**Volume per atom and band gap for a set of crystals of space group P3m1**

The following table covers 8 crystals of space group P3m1. The volume per atom and band gap given there were calculated in CP2K with rev-vdW-DF2.

\begin{tabular}{lrr}
\hline
crystal & volume per atom (Å³) & band gap (eV) \\
\hline
WSeS & 19.5 & 0.74 \\
SiSeS & 20.0 & 0.61 \\
GaAlAs2 & 23.6 & 0.50 \\
Si2Ge & 21.4 & 0.47 \\
Cd6Te3Se2S & 32.2 & 0.00 \\
AlInSbP & 27.9 & 0.00 \\
GeSnPbC & 24.1 & 0.00 \\
TaWSe3S & 20.9 & 0.00 \\
\hline
\end{tabular}

Crystals with a larger band gap tend, on the whole, to have a smaller volume per atom. For GaAlAs2 and TaWSe3S the tendency is reversed. The band gap is 0.50 eV for GaAlAs2 and 0.00 eV for TaWSe3S, while the volume per atom is 23.6 Å³ and 20.9 Å³, so that the volume per atom of GaAlAs2 is larger despite its larger band gap.